# Crystals with the rutile structure: lattice parameter c and c-axis Drude plasma energy

The table below lists the lattice parameter c and c-axis Drude plasma energy of 6 crystals with the rutile structure, all calculated with PBE in VASP.

| crystal | c (Å) | c-axis Drude plasma energy (eV) |
|---|---|---|
| Ti2N | 3.0351 | 4.93 |
| IrO2 | 3.1887 | 3.06 |
| RhO2 | 3.1101 | 3.26 |
| IrSe2 | 3.9420 | 3.51 |
| IrS2 | 3.7206 | 3.67 |
| Zr2N | 3.3065 | 5.08 |

Zr2N has the highest c-axis Drude plasma energy in the table at 5.08 eV, while IrO2 has the lowest at 3.06 eV. Sorting by c-axis Drude plasma energy tells little about the lattice parameter c here, as the two do not appear to be related. The series IrO2 3.06 eV, IrS2 3.67 eV, IrSe2 3.51 eV changes only one element, moving down a group, but the c-axis Drude plasma energy does not follow a single direction.